# Crystals of space group R3m, transverse speed of sound and Young's modulus

We ran MACE-MPA-0 calculations in MACE for 9 crystals of space group R3m. The table gives the resulting transverse speed of sound and Young's modulus for each of them.

| crystal | transverse speed of sound (km/s) | Young's modulus (GPa) |
|---|---|---|
| ScAlO3 | 5.1 | 248 |
| AlFe3N4 | 3.0 | 126 |
| Ga2In3AsP4 | 2.6 | 79 |
| InB4Sb5 | 2.1 | 74 |
| Zn2CdCu2O5 | 2.1 | 68 |
| Al6InSb5P2 | 2.5 | 64 |
| YAsO3 | 2.4 | 59 |
| Li2Ga2CdSn | 1.9 | 44 |
| In4SiPb | 0.8 | 14 |

In most cases, the crystal with the higher transverse speed of sound also has the higher Young's modulus. Al6InSb5P2 and InB4Sb5 go against this tendency. With a transverse speed of sound of 2.5 km/s, Al6InSb5P2 is above InB4Sb5 (2.1 km/s), while the Young's modulus of Al6InSb5P2, 64 GPa, is lower than that of InB4Sb5, 74 GPa. The highest Young's modulus in the table belongs to ScAlO3, with 248 GPa, and the lowest to In4SiPb, with 14 GPa. Among the entries, 3 crystals contain aluminium. Their Young's modulus averages 146 GPa, and that of the other crystals 56 GPa.